This table gathers 19 point defects in crystals that contain germanium and gives the change in volume per atom and density of states near the Fermi level of each, as r2SCAN predicts them in the unnamed plane-wave code.

| crystal | crystal structure | defect | change in volume (%) | DOS within 0.4 eV of the Fermi level (states/eV per atom) |
|---|---|---|---|---|
| V3Ge | Pm-3n | 8.33% Mo | 1.083 | 1.1 |
| Ti5Ge3O | P6_3/mcm | V-doped, cell of 36 atoms | -0.702 | 0.5 |
| HfCo4Ge6 | I-42m | Sb-doped, cell of 33 atoms | 1.721 | 0.5 |
| ThNi2Ge2 | I4/mmm | 25% Sb, +0.75% biaxial strain in the (001) plane | 3.113 | 0.5 |
| Hf5Ge3 | P6_3/mcm | 10% Ti | -1.806 | 0.5 |
| TiVGe4 | F222 | Nb-doped, cell of 36 atoms | 1.024 | 0.4 |
| MnCo2Ge | Heusler | Cu-doped, cell of 32 atoms | 0.552 | 0.4 |
| NiPdGe | P4/nmm | 12.5% Fe | 0.086 | 0.3 |
| Ni7PdSi4Ge4 | Pm | 25% Pb | 5.095 | 0.3 |
| NiPdSiGe | Pm | Bi-doped, cell of 32 atoms | 3.056 | 0.3 |
| Pt4Si3Ge | Pm | Sb-doped, cell of 32 atoms | 2.514 | 0.3 |
| Ni2Pt2Si3Ge | P4mm | Ga-doped, −2% biaxial strain in the (001) plane, cell of 32 atoms | 0.373 | 0.2 |
| WSiGe | Cmmm | 8.33% Sn | 1.372 | 0.2 |
| Si3GeSn4 | R3m | 6.25% In, +1% biaxial strain in the (0001) plane | 0.563 | 0.2 |
| Ge5Sn3 | Pm | 16.7% Ga | -2.978 | 0.2 |
| Si5Ge3SnC3 | Cm | Sb-doped, cell of 24 atoms | 2.366 | 0.1 |
| Si2GeC | Pmc2_1 | 12.5% P | -0.665 | 0.1 |
| Si3Ge2C | Cm | 8.33% As | 0.173 | 0.1 |
| Si2GeSnC2 | P3m1 | Ga-doped, cell of 54 atoms | -0.131 | 0.1 |

Ni7PdSi4Ge4 with 25% Pb has the largest change in volume per atom in the table, 5.095 %, while Ge5Sn3 with 16.7% Ga has the smallest, -2.978 %. The densities of states near the Fermi level scatter without a clear trend when we order the crystals by change in volume per atom. On average, the change in volume per atom comes to 2.746 % for the 3 crystals that contain palladium and to 0.536 % for the rest.